For 11 crystals that contain titanium, the volume per atom and formation energy were obtained from PET-MAD-S 1.6 calculations in UPET and are collected in the following table. Unlike the other columns, the mean atomic mass is determined by the composition alone and was not calculated.

```
crystal,mean atomic mass (u),volume per atom (Å³),formation energy (eV/atom)
TiMo2Si6 (C222),45,13.4,-0.46
TiNb3N4 (Pm-3m),48,10.5,-1.34
HfTi3Si4 (P2_1/m),54,15.4,-0.80
ZrTi2NbSi4 (Pmm2),49,16.0,-0.49
Ti6AlSiC4 (P-6m2),33,12.4,-0.95
TiV2N3 (I4/mmm),32,9.0,-1.46
TiSi (CsCl type),38,14.6,-0.34
ZrTi3 (P6_3/mmc),59,19.1,0.03
HfTi3Si4 (Pmc2_1),54,15.4,-0.80
Ti2SiC (Pmmn),34,13.2,-0.69
HfTiSi2 (Pmn2_1),71,15.9,-0.82
```

- A higher mean atomic mass is generally accompanied by a larger volume per atom, although the trend is not strict.
- This tendency does not hold for TiNb3N4 and TiSi. Although TiNb3N4 has the higher mean atomic mass of the two (48 u against 38 u), its volume per atom, 10.5 Å³, is smaller than that of TiSi, 14.6 Å³.
- The volume per atom ranges from 9.0 Å³ for TiV2N3 to 19.1 Å³ for ZrTi3.